The table below collects the density, density of states near the Fermi level and volume per atom of 9 crystals that contain silver, all of which were calculated with PBEsol in GPAW.

```
crystal     structure  density (g/cm³)  DOS within 0.2 eV of the Fermi level (states/eV per atom)  volume per atom (Å³)
AgAu2Bi         F-43m           14.774                                                        0.4                  20.0
AgSnPb           Fmmm           10.000                                                        0.4                  24.0
ZrCdAg2       Heusler            9.485                                                        0.4                  18.4
MnAgPtGe        F-43m           11.667                                                        0.4                  15.3
In2Cd4AgIr        R3m           10.695                                                        0.4                  19.0
Ag3Sb           P-3m1            9.692                                                        0.3                  19.1
Ga2Cu3Ag3       P-6m2            9.432                                                        0.3                  14.4
Sc2TiAgN4       P-6m2            4.919                                                        0.2                  12.7
Ag2F        CdI2 type            9.036                                                        0.1                  14.4
```

Within this set, AgSnPb has the largest volume per atom, at 24.0 Å³, whereas Sc2TiAgN4 has the smallest volume per atom, at 12.7 Å³. Looking across the table, the volume per atom is mostly larger where the density is higher, even if this does not hold for every pair of crystals. MnAgPtGe runs against this tendency: its density of 11.667 g/cm³ is higher than that of Ag3Sb (9.692 g/cm³), yet its volume per atom, 15.3 Å³, is smaller than the 19.1 Å³ found for Ag3Sb. The relation used here is that density equals mean atomic mass over volume per atom, with the result in g/cm³ obtained by multiplying by 1.6605 when mass is in u and volume in Å³.